Calculated density, formation energy, maximum atomic spin moment and volume per atom of 6 crystals that contain tin are given below. Method: PBEsol. Program: unnamed code.

| crystal | structure | density (g/cm³) | formation energy (eV/atom) | max. spin moment of an atom (μB) | volume per atom (Å³) |
|---|---|---|---|---|---|
| EuSn3 | Cu3Au type | 8.21 | -0.5957 | 6.69 | 25.677 |
| TiVSn2S8 | C2/m | 3.91 | -0.7102 | 0.83 | 20.969 |
| CaCoNiSn2 | I-4m2 | 6.66 | -0.2889 | 0.80 | 19.691 |
| AlFe2Sn | R-3m | 8.20 | -0.0671 | 0.29 | 13.028 |
| Fe2CoSn | F-43m | 9.41 | 0.0014 | 2.73 | 12.767 |
| Mn6GaSn | P-6m2 | 8.70 | 0.0860 | 1.44 | 12.354 |

Volume per atom: maximum 25.677 Å³ (EuSn3), minimum 12.354 Å³ (Mn6GaSn). Crystals with a higher formation energy mostly have a smaller volume per atom. Against the tendency: formation energy -0.5957 eV/atom for EuSn3 and -0.7102 eV/atom for TiVSn2S8, volume per atom 25.677 Å³ and 20.969 Å³. The volume per atom of EuSn3 is thus larger despite its higher formation energy.